Values of band gap and mean nearest-neighbour distance calculated for crystals of space group Cm

The band gap and mean nearest-neighbour distance reported here for 10 crystals of space group Cm are calculated values. They were obtained with VASP 6.6.1, using PBE.

```
crystal     band gap (eV)  mean nearest-neighbour distance (Å)
HfSnC2              1.795                                2.185
ScAl3In2N6          1.670                                1.980
Sc4Al2InN7          0.959                                2.160
Al4B3P7             0.851                                2.115
Cd4Se3S             0.613                                2.630
YSc2Al2N5           0.589                                2.111
CuAgGeTe3           0.000                                2.625
Cd6SnTe6Se          0.000                                2.940
Al2GaAuSb4          0.000                                2.683
Ga5Sb2As2P          0.000                                2.496
```

The mean nearest-neighbour distance ranges from 1.980 Å for ScAl3In2N6 to 2.940 Å for Cd6SnTe6Se. The band gaps and mean nearest-neighbour distances in the table are broadly anticorrelated: crystals with a larger band gap mostly show a smaller mean nearest-neighbour distance. An exception to this trend is HfSnC2: its band gap is larger than that of YSc2Al2N5 (1.795 eV vs 0.589 eV), yet its mean nearest-neighbour distance is larger (2.185 Å vs 2.111 Å).